### Computed density and volume per atom for a set of crystals that contain carbon

Calculations with PBEsol in the unnamed plane-wave code gave the density and volume per atom of the 16 crystals that contain carbon shown below. The mean atomic mass follows directly from each formula and is not a calculated quantity.

```
crystal	mean atomic mass (u)	density (g/cm³)	volume per atom (Å³)
Si5C (P3m1)	25.41	2.552	16.53
Li4VCO6 (C2)	15.56	2.681	9.64
Ti2Al3C4 (P6_3/mmc)	24.97	3.898	10.64
Si6GeSnC4 (P1)	33.99	4.176	13.52
Ti8C5 (R-3m)	34.08	4.689	12.07
Si4Ge2SnC3 (P3m1)	41.23	4.739	14.45
LiTiCo6C2 (P4/mmm)	43.24	7.137	10.06
ZrNb2C3 (P-3m1)	52.18	7.514	11.53
Nb2CO (Imm2)	53.46	8.034	11.05
InFe3C (Pm-3m)	58.87	8.844	11.05
TaNbVC3 (P3m1)	60.14	9.729	10.26
VWPC (R3m)	69.44	9.752	11.82
HfNbC (R3m)	94.47	10.574	14.84
TaC (NiAs type)	96.48	13.908	11.52
HfRuWC (P-6m2)	118.85	14.557	13.56
Ta2C (Fd-3m)	124.64	15.165	13.65
```

Within this set, the mean atomic mass does not follow the volume per atom in any recognizable way. The volume per atom ranges from 9.64 Å³ for Li4VCO6 to 16.53 Å³ for Si5C.

It should be kept in mind that such calculations do not establish whether these crystals can all be made. Some exist only on paper.